### Calculated density and mean nearest-neighbour distance for crystals that contain antimony

The table lists 18 crystals that contain antimony with their density and mean nearest-neighbour distance. All values were calculated with r2SCAN in VASP.

```
crystal,structure,density (g/cm³),mean nearest-neighbour distance (Å)
Cs3Sb,Fm-3m,4.393,3.998
Na3Sb,Pmm2,2.800,3.254
NdSb,rock salt,6.682,3.205
LaYSb2,P4/mmm,5.981,3.195
Na3Sb,P6_3/mmc,2.717,3.116
TlSbSe2,R-3m,6.983,2.991
Ag12SnSb3,Fmm2,9.570,2.942
MgAgSb,half-Heusler,6.122,2.818
InAu2Sb3,P3m1,8.095,2.722
Ti3Sb,Pm-3n,6.242,2.680
GeSnSb2Se5,Cm,5.447,2.656
AlIn3Sb2P2,R3m,4.872,2.620
GeSb2Te2S2,Cm,4.905,2.554
AlIn7Sb2P6,Pm,4.812,2.543
Ga4SbAs3,P3m1,5.350,2.480
AlGa2SbP2,P3m1,4.209,2.406
K2NbSbO6,Pmm2,5.103,2.124
B2SbN,Cm,5.146,1.695
```

The largest mean nearest-neighbour distance belongs to Cs3Sb, with 3.998 Å. The smallest mean nearest-neighbour distance belongs to B2SbN, with 1.695 Å. The density says little about the mean nearest-neighbour distance here. The two do not follow each other in any clear way.